**Distance to the site's neighbours, change in volume per atom and substitution energy for a set of cadmium-doped crystals that contain aluminium**

The table below lists distance to the site's neighbours, change in volume per atom and substitution energy for 7 cadmium-doped crystals that contain aluminium. All values were calculated at the r2SCAN level with VASP.

| crystal | crystal structure | defect | mean distance to neighbours (Å) | change in volume (%) | substitution energy (eV) |
|---|---|---|---|---|---|
| AlGa2In2Sb5 | R3m | Cd-doped, cell of 40 atoms | 2.783 | 0.5 | 0.6 |
| AlCo | CsCl type | Cd-doped, cell of 32 atoms | 2.534 | 2.0 | 2.8 |
| AlGa3SbAs3 | Amm2 | Cd-doped, cell of 32 atoms | 2.632 | 1.0 | 1.0 |
| Al | I4/mmm | Cd-doped, cell of 36 atoms | 2.884 | 1.3 | 0.8 |
| AlCuRu | half-Heusler | Cd-doped, cell of 24 atoms | 2.503 | 1.6 | 1.5 |
| InAlN2 | P3m1 | Cd-doped, cell of 36 atoms | 2.265 | 2.2 | 4.8 |
| TiNbAl6 | P4/mmm | Cd-doped, cell of 32 atoms | 2.871 | 1.5 | 1.6 |

Crystals with a larger change in volume per atom tend to have a higher substitution energy as well, though not in every case. A counterexample is Cd-doped Al against Cd-doped AlGa3SbAs3: its change in volume per atom is larger (1.3 % against 1.0 %), but its substitution energy of 0.8 eV is lower than the 1.0 eV of Cd-doped AlGa3SbAs3. The largest change in volume per atom in the table belongs to Cd-doped InAlN2 (2.2 %), the smallest to Cd-doped AlGa2In2Sb5 (0.5 %). The defects carry no charge, and the atoms added or removed are exchanged with the pure elements.